# Films that contain germanium: ionisation energy and surface energy

This table covers 8 films that contain germanium and gives ionisation energy and surface energy for each. The values come from PBEsol calculations run in Quantum ESPRESSO.

| crystal | crystal structure | film | ionisation energy (eV) | surface energy (J/m²) |
|---|---|---|---|---|
| Ti2NiPtGe2(11-20) | R3m | 8.1 Å | 4.237 | 2.225 |
| Ge2TeSe(11-20) | R3m | 4.0 Å | 4.608 | 0.280 |
| Si3Ge5C2(11-20) | R3m | 3.6 Å | 4.664 | 0.649 |
| Mg2Ge3O8(100) | C2/m | 9.7 Å | 5.528 | 0.851 |
| SiGeN2O(010) | Cm | 6.0 Å | 6.598 | 1.935 |
| Al2SiGeO7(010) | Cm | 7.9 Å | 7.413 | 1.666 |
| SiGeO4(010) | Cmmm | 9.2 Å | 7.554 | 1.220 |
| GeO2(0001) | P3_221 | 7.6 Å | 8.239 | 0.853 |

- Across these rows, surface energy and ionisation energy vary without a clear pattern.
- Compare Mg2Ge3O8(100) (surface energy 0.851 J/m², ionisation energy 5.528 eV) with GeO2(0001) (surface energy 0.853 J/m², ionisation energy 8.239 eV). The surface energy is nearly equal, the ionisation energy is not.
- The surface energy ranges from 0.280 J/m² for Ge2TeSe(11-20) to 2.225 J/m² for Ti2NiPtGe2(11-20).